### Crystals that contain germanium: Young's modulus, maximum zone-centre phonon frequency without LO shift, Debye temperature and longitudinal speed of sound

This exercise uses 17 crystals that contain germanium. Their Young's modulus, maximum zone-centre phonon frequency without LO shift, Debye temperature and longitudinal speed of sound come from calculations with MACE-MPA-0 in MACE 0.3.16.

| crystal | Young's modulus (GPa) | max. phonon at Γ, no LO shift (cm⁻¹) | elastic Debye temperature (K) | longitudinal speed of sound (km/s) |
|---|---|---|---|---|
| PdPtGe2 (Pmn2_1) | 116.06 | 215.8 | 257 | 4.084 |
| MnCoIrGe (F-43m) | 132.69 | 229.8 | 284 | 4.883 |
| ZrGeO3 (Pnma) | 127.21 | 606.4 | 421 | 5.989 |
| Ti3V2Ge3 (P6_3/mcm) | 188.95 | 280.0 | 454 | 6.371 |
| ZrSi2GeO8 (Pm) | 341.72 | 856.5 | 812 | 9.098 |
| Ti2GeO6 (C2) | 39.49 | 882.3 | 313 | 3.957 |
| HfGeO4 (R-3m) | 213.15 | 573.5 | 470 | 6.138 |
| WSiGe (P4mm) | 379.27 | 394.8 | 511 | 6.275 |
| Sc2FeGe2Sn4 (I4/mmm) | 20.86 | 230.3 | 128 | 3.406 |
| MnPtGe (P4_2/mmc) | 68.81 | 213.8 | 202 | 3.949 |
| GeC (wurtzite) | 271.35 | 676.8 | 626 | 7.547 |
| Ga2In2GeO8 (C2/m) | 146.36 | 731.3 | 446 | 6.072 |
| Ge4SnPb (P2_1) | 62.10 | 220.8 | 217 | 3.654 |
| Ge3SeS2 (P-3m1) | 83.44 | 235.0 | 314 | 4.809 |
| Pd6Si2Ge (P-62m) | 117.96 | 341.4 | 289 | 4.835 |
| HfSi3Ge2N8 (Pm) | 154.23 | 947.0 | 489 | 7.006 |
| Pt6SiGe2 (P-62m) | 92.94 | 296.2 | 194 | 3.897 |

- The longitudinal speed of sound and the Young's modulus mostly rise together. A crystal with a higher longitudinal speed of sound usually has a higher Young's modulus.
- The trend fails for Ti2GeO6 and Pt6SiGe2. Their longitudinal speed of sound values are 3.957 km/s and 3.897 km/s. Their Young's modulus values are 39.49 GPa and 92.94 GPa. The Young's modulus of Ti2GeO6 is lower, although its longitudinal speed of sound is higher.
- Likewise, GeC does not follow the trend when set beside WSiGe. It has a higher longitudinal speed of sound (7.547 km/s against 6.275 km/s). Yet its Young's modulus is lower (271.35 GPa against 379.27 GPa).
- The Young's modulus ranges from 20.86 GPa for Sc2FeGe2Sn4 to 379.27 GPa for WSiGe.